Listed are 7 point defects in crystals that contain silicon with their maximum gap near the Fermi level and defect formation energy, each calculated with PBE in VASP 6.6.1.

| crystal | crystal structure | defect | max. gap near the Fermi level (eV) | defect formation energy (eV) |
|---|---|---|---|---|
| Si3Ge3N8 | Pm | Ge vacancy (site 1 of 3), cell of 27 atoms | 2.16 | 8.503 |
| Si3N4 | I-43d | Si-on-N antisite, cell of 28 atoms | 1.79 | 5.747 |
| SiGeSn2O8 | Cmmm | H interstitial, cell of 25 atoms | 1.19 | 0.893 |
| SnSiO4 | Cmmm | O vacancy (4-fold site), cell of 23 atoms | 2.17 | 3.264 |
| Si2GeN4 | P2_1/m | Ge vacancy, cell of 27 atoms | 2.68 | 8.762 |
| TiSiC2 | R3m | Si-on-Ti antisite, cell of 28 atoms | 1.44 | 0.044 |
| SiGe | wurtzite | Si interstitial, cell of 49 atoms | 0.33 | 3.077 |

The defect formation energy and the maximum gap near the Fermi level tend to increase together across the table. The tendency does not hold for the Si interstitial in SiGe and the Si-on-Ti antisite in TiSiC2: the defect formation energy of the Si interstitial in SiGe is higher (3.077 eV against 0.044 eV), but its maximum gap near the Fermi level, 0.33 eV, is smaller than that of the Si-on-Ti antisite in TiSiC2, 1.44 eV. A mean maximum gap near the Fermi level of 2.21 eV holds for the 3 crystals that contain nitrogen, and one of 1.28 eV for the others. Energies are for neutral defects whose atoms are exchanged with the pure elements.